The table lists the substitution energy, change in volume per atom, distance to the site's neighbours and density of states near the Fermi level of 8 sulfur-doped crystals, as calculated at the r2SCAN level with the unnamed code.

| crystal | crystal structure | defect | substitution energy (eV) | change in volume (%) | mean distance to neighbours (Å) | DOS within 0.4 eV of the Fermi level (states/eV per atom) |
|---|---|---|---|---|---|---|
| Rb3As | P6_3/mmc | S-doped, cell of 24 atoms | -1.3 | -0.318 | 3.7816 | 0.138 |
| Y3SnC | Pm-3m | S-doped, cell of 35 atoms | -1.5 | 2.168 | 2.5983 | 0.470 |
| In8As5N3 | I-4m2 | S-doped, cell of 32 atoms | -1.4 | -0.547 | 2.5969 | 0.088 |
| Hf3TiC2N2 | P4mm | S-doped, cell of 32 atoms | 1.2 | 2.882 | 2.4701 | 0.198 |
| Nb4VSe8 | P6_3/mmc | S-doped, cell of 26 atoms | -0.4 | -0.350 | 2.4450 | 0.341 |
| Ta4NbC4 | I4/m | S-doped, cell of 36 atoms | 1.7 | 2.234 | 2.4207 | 0.338 |
| MoN | P6_3/mmc | S-doped, cell of 32 atoms | 2.0 | 2.885 | 2.3124 | 0.428 |
| CsO2 | I4/mmm | S-doped, −2% biaxial strain in the (001) plane, cell of 24 atoms | -0.5 | 2.492 | 1.5427 | 1.167 |

The substitution energy ranges from -1.5 eV for S-doped Y3SnC to 2.0 eV for S-doped MoN. A higher substitution energy is, in most cases, accompanied by a larger change in volume per atom. S-doped Nb4VSe8 goes against this: its substitution energy is higher than that of S-doped Y3SnC (-0.4 eV against -1.5 eV), yet its change in volume per atom is smaller (-0.350 % against 2.168 %).